For 7 crystals of space group Ima2, the formation energy and density were calculated with PBEsol, using VASP 6.6.1, and the results are collected in the following table.

| crystal | formation energy (eV/atom) | density (g/cm³) |
|---|---|---|
| Lu2SO2 | -3.040 | 8.54 |
| ZrSnN2 | -0.794 | 5.84 |
| CdHgS2 | -0.394 | 6.22 |
| AlInP2 | -0.372 | 3.71 |
| ThLaZn | -0.117 | 9.21 |
| GaAlSb2 | -0.111 | 4.88 |
| FeSiPb | 0.227 | 9.88 |

No clear relation between the density and the formation energy is evident in this table.